# Table of density, elastic constant C33 and Young's modulus for crystals of space group R-3m

The table below gives the density, elastic constant C33 and Young's modulus of 12 crystals of space group R-3m, all calculated with SevenNet-l3i5 in SevenNet 0.13.0.

| crystal | density (g/cm³) | C33 (GPa) | Young's modulus (GPa) |
|---|---|---|---|
| HfTi4N5 | 7.283 | 443.93 | 348.40 |
| FeCoNi2 | 8.833 | 368.16 | 218.77 |
| MgZn3Si4N8 | 5.236 | 426.46 | 214.84 |
| Mg2Sc3AlO8 | 3.451 | 264.15 | 185.45 |
| Ru5Si4Ge | 8.838 | 338.32 | 158.18 |
| CaLi2Mn3O8 | 3.434 | 101.37 | 107.44 |
| Mn2Co4HgGe | 10.248 | 258.72 | 105.54 |
| Mn2ZnNi4Si | 7.772 | 251.75 | 97.96 |
| Pd3Bi2Te2 | 10.267 | 135.82 | 62.84 |
| CoPdSi2Ge2 | 6.589 | 115.49 | 41.38 |
| Li4In2SnPb | 5.862 | 46.23 | 24.00 |
| Li4Cd2SnPb | 6.128 | 51.39 | 20.19 |

Within this set, knowing the elastic constant C33 of a crystal says little about its density. The density ranges from 3.434 g/cm³ for CaLi2Mn3O8 to 10.267 g/cm³ for Pd3Bi2Te2. Splitting the table gives a mean density of 5.141 g/cm³ for the 3 crystals that contain lithium and of 7.613 g/cm³ for all others.